### Point defects in crystals that contain gallium, computed maximum gap near the Fermi level, outward shift of the neighbours and maximum shift of a host atom

For 14 point defects in crystals that contain gallium, maximum gap near the Fermi level, outward shift of the neighbours and maximum shift of a host atom were calculated with PBE, using the unnamed code. The results are tabulated below.

| crystal | crystal structure | defect | max. gap near the Fermi level (eV) | mean outward shift of neighbours (Å) | max. shift of a host atom (Å) |
|---|---|---|---|---|---|
| Ga3As2P | P3m1 | Ga vacancy (next to 1 As and 3 P), +0.5% biaxial strain in the (0001) plane, cell of 23 atoms | 0.567 | −0.13 | 0.3 |
| GaCuO2 | P6_3/mmc | O vacancy, cell of 31 atoms | 1.152 | −0.13 | 0.4 |
| InGaZnO4 | R3m | O vacancy (next to 3 Ga), cell of 27 atoms | 1.261 | −0.08 | 0.1 |
| Sc3GaO6 | R-3 | O vacancy, cell of 39 atoms | 2.718 | −0.08 | 0.7 |
| ScGaO3 | Cm | Ga-on-Sc antisite (6-fold site), cell of 30 atoms | 2.576 | −0.08 | 0.1 |
| GaBiO3 | R3c | O vacancy, cell of 29 atoms | 1.773 | −0.05 | 0.6 |
| GaAlP2 | P-4m2 | P-on-Ga antisite, cell of 32 atoms | 0.599 | 0.04 | 0.0 |
| Al5GaN6 | Cm | Ga-on-Al antisite (site 3 of 5), cell of 36 atoms | 3.446 | 0.05 | 0.1 |
| AlGaAg2Se4 | I-4 | Se vacancy, cell of 39 atoms | 1.005 | 0.06 | 0.8 |
| AlGaCu2O4 | P-3m1 | Ga vacancy, cell of 31 atoms | 1.351 | 0.12 | 0.1 |
| ScGaCu2O4 | P-3m1 | Ga vacancy, cell of 31 atoms | 1.556 | 0.19 | 0.2 |
| AlGaIn2N4 | Pm | Ga vacancy, cell of 31 atoms | 0.525 | 0.26 | 0.3 |
| Ga4P3N | P-4m2 | P-on-N antisite, cell of 32 atoms | 0.615 | 0.26 | 0.3 |
| ScGaN2 | P-4m2 | Ga vacancy, cell of 31 atoms | 1.733 | 0.38 | 0.4 |

Maximum gap near the Fermi level ranges from 0.525 eV for the Ga vacancy in AlGaIn2N4 to 3.446 eV for the Ga-on-Al antisite in Al5GaN6. No clear link between outward shift of the neighbours and maximum gap near the Fermi level appears in these data. For the 3 crystals that contain phosphorus, the mean maximum gap near the Fermi level comes to 0.594 eV. The other crystals give 1.736 eV.